### Films that contain indium: mean nearest-neighbour distance, minimum direct gap, surface energy and ionisation energy

Listed are 14 films that contain indium with their mean nearest-neighbour distance, minimum direct gap, surface energy and ionisation energy, all computed at the r2SCAN level in VASP.

| crystal | crystal structure | film | mean nearest-neighbour distance (Å) | minimum direct gap (eV) | surface energy (J/m²) | ionisation energy (eV) |
|---|---|---|---|---|---|---|
| ZnIn4P4S(11-20) | R3m | 4.1 Å | 2.4136 | 2.1 | 0.5 | 5.63 |
| In2AsP(001) | P2_13 | 3.7 Å | 2.5198 | 2.3 | 0.3 | 5.62 |
| GaInAsN(11-20) | R3m | 5.4 Å | 2.1434 | 0.8 | 0.2 | 4.89 |
| In4CdP4Se(11-20) | R3m | 4.2 Å | 2.4862 | 2.1 | 0.5 | 5.64 |
| CuInS2(110) | I-42d | 5.8 Å | 2.2858 | 1.2 | 0.5 | 5.33 |
| Sc3InN4(100) | I4/mmm | 11.3 Å | 2.2221 | 1.6 | 1.2 | 4.11 |
| GaInAs2(11-20) | P3m1 | 8.3 Å | 2.4832 | 1.6 | 0.5 | 5.38 |
| Ga2InP3(110) | Cmc2_1 | 11.6 Å | 2.3678 | 2.0 | 0.7 | 5.59 |
| ZnIn2Se4(101) | I-42m | 5.1 Å | 2.5253 | 1.9 | 0.4 | 6.50 |
| GaIn3Sb2As2(010) | Cm | 8.8 Å | 2.5939 | 1.1 | 0.5 | 4.95 |
| Al2InSb3(010) | Imm2 | 20.2 Å | 2.6922 | 1.4 | 0.6 | 4.93 |
| AlIn2SbAs2(010) | Imm2 | 6.4 Å | 2.6111 | 0.9 | 0.6 | 4.86 |
| LiInSe2(010) | Pna2_1 | 4.2 Å | 2.4836 | 2.7 | 0.4 | 6.42 |
| AlIn2As3(010) | Imm2 | 18.9 Å | 2.5200 | 1.1 | 0.6 | 5.19 |

The minimum direct gap ranges from 0.8 eV for GaInAsN(11-20) to 2.7 eV for LiInSe2(010). A higher ionisation energy tends to go with a larger minimum direct gap. The tendency fails for ZnIn2Se4(101) compared with In2AsP(001): ionisation energy 6.50 eV against 5.62 eV, yet minimum direct gap 1.9 eV against 2.3 eV, so its minimum direct gap is smaller despite its higher ionisation energy. Mean minimum direct gap: 2.2 eV for the 3 crystals that contain selenium, 1.5 eV for the rest. ZnIn2Se4(101) and LiInSe2(010) are close in ionisation energy, at 6.50 eV and 6.42 eV, yet far apart in minimum direct gap, at 1.9 eV and 2.7 eV.